Table of effective electron mass and density for crystals that contain germanium

Here 8 crystals that contain germanium are listed with effective electron mass and density. These values were calculated in VASP with optB88-vdW.

| crystal | electron mass (mₑ) | density (g/cm³) |
|---|---|---|
| GeCO4 (I-4) | 0.64 | 3.695 |
| GeSnS4 (P2/m) | 0.50 | 4.052 |
| GeSnSeS3 (Pm) | 0.47 | 4.446 |
| Si3Ge2 (R-3m) | 0.27 | 3.490 |
| SiGe2SnO8 (Immm) | 0.25 | 5.843 |
| GeBi3SbTe7 (P3m1) | 0.13 | 7.027 |
| GeBi2Te4 (R-3m) | 0.13 | 7.112 |
| GeSb2Te4 (R-3m) | 0.12 | 6.134 |

The effective electron mass and the density tend to move in opposite directions in this table. One exception is GeSnS4. Its effective electron mass of 0.50 mₑ exceeds the 0.27 mₑ of Si3Ge2. Its density, 4.052 g/cm³, is nevertheless higher than the 3.490 g/cm³ of Si3Ge2. The density ranges from 3.490 g/cm³ for Si3Ge2 to 7.112 g/cm³ for GeBi2Te4.